Calculated maximum shift of a host atom, outward shift of the neighbours and defect formation energy of point defects in crystals that contain antimony

The table lists the maximum shift of a host atom, outward shift of the neighbours and defect formation energy of 17 point defects in crystals that contain antimony, calculated with PBE in VASP.

```
crystal      crystal structure                                                                                      defect  max. shift of a host atom (Å)  mean outward shift of neighbours (Å)  defect formation energy (eV)
Al4Bi2SbP                 P3m1                                                                 P vacancy, cell of 31 atoms                          1.197                                -0.329                           2.8
InNi2SbO6                   R3                                                         Sb-on-In antisite, cell of 40 atoms                          0.047                                 0.040                           1.4
Al2GaSb3                  P3m1                                 Ga-on-Sb antisite (next to 1 Al and 3 Ga), cell of 24 atoms                          0.142                                -0.111                           1.2
Rb4FeSbCl12             P4/mmm                                                  Cl vacancy (site 2 of 4), cell of 35 atoms                          0.637                                -0.141                           1.2
Bi3Sb5                     R3m                                                         Sb-on-Bi antisite, cell of 32 atoms                          0.071                                -0.071                           0.0
AlIn2SbAs2                Imm2                                                                Sb vacancy, cell of 29 atoms                          0.667                                -0.103                           2.3
RuSbAs                  Pmn2_1                         As vacancy, −1% biaxial strain in the (010) plane, cell of 23 atoms                          0.261                                -0.001                           3.3
Ga3SbAs2                  Imm2                                                         Sb-on-As antisite, cell of 30 atoms                          0.141                                 0.134                           0.5
AlGa3InSb5                Imm2                                                  Ga vacancy (site 1 of 3), cell of 29 atoms                          0.412                                -0.327                           2.2
InBSbP                     R3m                                                                 B vacancy, cell of 27 atoms                          0.738                                -0.738                           0.5
MnPtSb            half-Heusler                                                         Sb-on-Mn antisite, cell of 24 atoms                          0.097                                 0.040                           0.8
GeSb2Te4                  R-3m                                 Sb-on-Te antisite (next to 3 Ge and 3 Te), cell of 28 atoms                          0.176                                -0.074                           0.3
Sb2Te2Se                    Pm                                                  Se vacancy (3-fold site), cell of 29 atoms                          0.324                                -0.066                           1.3
Ga4SbAs2P                   Pm  Sb-on-As antisite (site 1 of 2), −2.4% biaxial strain in the (001) plane, cell of 32 atoms                          0.151                                 0.133                           0.6
In5SbP4                    R3m                                           Sb-on-In antisite (site 5 of 5), cell of 30 atoms                          0.167                                 0.124                           1.8
Al2Ga4Sb3P3              P-4m2                                                  Ga vacancy (site 1 of 2), cell of 23 atoms                          0.889                                -0.351                           2.3
GaAgSbCl                   R3m                                                                Ag vacancy, cell of 27 atoms                          0.303                                 0.048                           0.0
```

- Crystals with a larger outward shift of the neighbours mostly have a smaller maximum shift of a host atom.
- The Sb-on-In antisite in In5SbP4 departs from this tendency: its outward shift of the neighbours is larger than that of the Sb-on-Bi antisite in Bi3Sb5 (0.124 Å against -0.071 Å), yet its maximum shift of a host atom is larger (0.167 Å against 0.071 Å).
- The Ag vacancy in GaAgSbCl and the Ga-on-Sb antisite in Al2GaSb3 also depart from the tendency: the Ag vacancy in GaAgSbCl has the larger outward shift of the neighbours (0.048 Å against -0.111 Å), yet its maximum shift of a host atom is larger (0.303 Å against 0.142 Å).

All defects carry no charge. Their energies assume that atoms are exchanged with the pure elements.